The following table gives the mean nearest-neighbour distance and density of 8 crystals that contain tellurium, as calculated with optB86b-vdW in VASP 6.6.1. The mean atomic mass required no calculation of the crystal and was obtained from the formula alone.

| crystal | mean atomic mass (u) | mean nearest-neighbour distance (Å) | density (g/cm³) |
|---|---|---|---|
| Bi2Te2Se (R-3m) | 150.4 | 3.07 | 7.66 |
| Bi4Te3Se3 (C2) | 145.6 | 2.87 | 7.67 |
| NbWTe4 (P-6m2) | 131.2 | 2.77 | 8.38 |
| TaWTe2Se2 (P-6m2) | 129.7 | 2.67 | 9.11 |
| SbAsTe3 (C2/m) | 115.9 | 2.93 | 6.30 |
| GaInTeSe (P-3m1) | 97.8 | 2.65 | 5.40 |
| ZnTe (rock salt) | 96.5 | 2.86 | 6.82 |
| TiCdTeO2 (P4/mmm) | 64.0 | 2.28 | 6.04 |

Of the crystals in the table, Bi2Te2Se had the largest mean nearest-neighbour distance, at 3.07 Å, and TiCdTeO2 the smallest, at 2.28 Å. A tendency was apparent for the mean nearest-neighbour distance to be larger in crystals whose mean atomic mass was higher. This did not hold for NbWTe4 and SbAsTe3. The mean atomic mass of NbWTe4, 131.2 u, exceeded that of SbAsTe3, 115.9 u, but the mean nearest-neighbour distance of NbWTe4 was smaller, at 2.77 Å against 2.93 Å. A further exception was TaWTe2Se2, which had a higher mean atomic mass than ZnTe (129.7 u against 96.5 u), yet its mean nearest-neighbour distance of 2.67 Å was smaller than that of ZnTe, at 2.86 Å.